# Crystals that contain molybdenum: shear modulus, elastic constant C13, bulk modulus and elastic constant C11

PBE calculations in the unnamed plane-wave code supplied the shear modulus, elastic constant C13, bulk modulus and elastic constant C11 of the 17 crystals that contain molybdenum in the following table.

| crystal | shear modulus (GPa) | C13 (GPa) | bulk modulus (GPa) | C11 (GPa) |
|---|---|---|---|---|
| In2MoO6 (P4_2/mnm) | 66.5 | 114.8 | 162 | 199.2 |
| HfMoCN (P-3m1) | 139.7 | 221.9 | 265 | 414.9 |
| MoO2 (P4_2/mnm) | 94.2 | 176.4 | 233 | 276.3 |
| MoPb2 (P6_222) | 37.5 | 68.0 | 88 | 121.0 |
| MoSiC2 (P3m1) | 101.5 | 118.0 | 212 | 359.6 |
| K2OsMoO6 (P4/mmm) | 110.4 | 79.3 | 189 | 371.2 |
| TaW6Mo (R-3m) | 141.1 | 197.8 | 286 | 468.7 |
| TiAu2MoO6 (P4/mmm) | 47.9 | 121.0 | 180 | 310.0 |
| Al5Mo (P6_322) | 95.8 | 57.4 | 120 | 234.0 |
| TaWMoN3 (R3) | 185.5 | 216.8 | 351 | 610.3 |
| NbMo3C2N2 (P3m1) | 219.7 | 177.2 | 330 | 576.1 |
| K2RuMoO6 (P4/mmm) | 106.4 | 72.1 | 171 | 347.5 |
| CsScMo2O8 (P-3m1) | 15.1 | 9.6 | 23 | 75.4 |
| Na2TiMoO6 (P4/mmm) | 96.3 | 70.2 | 169 | 387.6 |
| TiIn2MoO6 (P4/mmm) | 71.5 | 109.3 | 164 | 286.2 |
| W2MoN3 (I4/mmm) | 170.7 | 136.8 | 341 | 653.0 |
| Cr7Mo6 (R-3m) | 79.2 | 179.0 | 255 | 371.4 |

Of the crystals in the table, TaWMoN3 has the highest bulk modulus, at 351 GPa, and CsScMo2O8 the lowest, at 23 GPa. The elastic constant C11 and the bulk modulus broadly go together: crystals whose elastic constant C11 is higher mostly have a higher bulk modulus. The tendency fails for Na2TiMoO6 relative to MoO2: the elastic constant C11 is higher for Na2TiMoO6 (387.6 GPa, as against 276.3 GPa), whereas the bulk modulus is lower (169 GPa, as against 233 GPa). Averaged over the 4 crystals that contain nitrogen, the bulk modulus is 322 GPa, against 173 GPa for the others.